Bulk modulus, formation energy and volume per atom of crystals that contain iridium

This table holds calculated bulk modulus, formation energy and volume per atom for 9 crystals that contain iridium. The calculations used MACE-MPA-0 and were run in MACE 0.3.16. The atomic mass column is taken from the formula. It was not calculated.

| crystal | bulk modulus (GPa) | mean atomic mass (u) | formation energy (eV/atom) | volume per atom (Å³) |
|---|---|---|---|---|
| HfTi2IrSi4 (Pm) | 134.48 | 72 | −0.61 | 15.0 |
| Mn3Co2IrGe6 (Cmmm) | 140.78 | 76 | −0.18 | 15.0 |
| NiPdIr2Ge4 (Pm) | 147.13 | 105 | −0.35 | 15.5 |
| PtIrSiGe (Pm) | 190.52 | 122 | −0.55 | 15.6 |
| Mn2Pt3Ir3B2 (P4mm) | 219.50 | 129 | −0.10 | 14.0 |
| ScVIr6B (F-43m) | 291.72 | 140 | −0.56 | 14.0 |
| YCoIr4 (Cmmm) | 214.25 | 153 | −0.27 | 16.7 |
| Au3Pd3Ir4 (Pmmn) | 197.33 | 168 | 0.29 | 15.6 |
| InIr3 (Cu3Au type) | 247.94 | 173 | 0.12 | 15.8 |

Crystals with a higher mean atomic mass mostly have a higher bulk modulus as well. Compare Au3Pd3Ir4 with Mn2Pt3Ir3B2. The mean atomic mass is 168 u for Au3Pd3Ir4 and 129 u for Mn2Pt3Ir3B2. The bulk modulus is 197.33 GPa for Au3Pd3Ir4 and 219.50 GPa for Mn2Pt3Ir3B2, so Au3Pd3Ir4 has the lower bulk modulus despite its higher mean atomic mass.